Table of degree of spin polarisation near the Fermi level and formation energy for crystals that contain gadolinium

The table lists degree of spin polarisation near the Fermi level and formation energy for 9 crystals that contain gadolinium, calculated with PBE in VASP.

| crystal | structure | degree of spin polarisation (%) | formation energy (eV/atom) |
|---|---|---|---|
| GdZnHgPt | F-43m | 1.8 | -0.5276 |
| GdZnCu | Imm2 | 3.0 | -0.3111 |
| KGdRu2S6 | P4/mmm | 3.2 | -0.6273 |
| GdV2Ge2 | I4/mmm | 7.8 | -0.5306 |
| GdZn | CsCl type | 9.9 | -0.3553 |
| LiGd2ZnIn2 | P-6m2 | 18.2 | -0.3888 |
| GdY | R-3m | 19.6 | 0.0292 |
| GdFe2Sb2 | I4/mmm | 51.5 | -0.2440 |
| Gd3AlB | Pm-3m | 61.4 | -0.1230 |

The highest formation energy belongs to GdY, at 0.0292 eV/atom, and the lowest formation energy to KGdRu2S6, at -0.6273 eV/atom. On the whole, the degree of spin polarisation near the Fermi level is higher for crystals whose formation energy is higher. Not every pair fits. Although the formation energy of GdZnHgPt is higher than that of KGdRu2S6 (-0.5276 eV/atom, -0.6273 eV/atom), its degree of spin polarisation near the Fermi level, 1.8 %, is lower than the 3.2 % of KGdRu2S6.